We list 11 crystals that contain aluminium in the table below. Each row shows the effective hole mass and band gap of one crystal. These values were computed with PBE+D4 in CP2K.

```
crystal        structure  hole mass (mₑ)  band gap (eV)
Al2SiO5             Pnma           2.443           5.14
AlBN2               P3m1           0.824           4.31
Al2O3                R3m           0.778           4.17
AlGaCl6               C2           1.676           3.58
Al3GaInP5           Imm2           0.319           1.43
Al3Ga2InAs2P4         Cm           0.274           1.29
Al2SeS             P-6m2           0.490           1.19
Al2Se3                R3           1.137           1.09
Al2Ga2As3P            Cm           0.184           1.06
Al2PN             Pmc2_1           0.446           0.60
Al5In2Sb5P2           Cm           0.265           0.41
```

Where the effective hole mass is larger, the band gap is usually larger too. Al2Se3 and Al3GaInP5 form an exception. Al2Se3 has the larger effective hole mass of the two, with 1.137 mₑ against 0.319 mₑ. Its band gap, however, is smaller, with 1.09 eV against 1.43 eV. Among these crystals, the effective hole mass is largest for Al2SiO5 (2.443 mₑ). It is smallest for Al2Ga2As3P (0.184 mₑ). Of the crystals in the table, 5 contain phosphorus. For these, the effective hole mass averages 0.298 mₑ. For the rest, it averages 1.225 mₑ.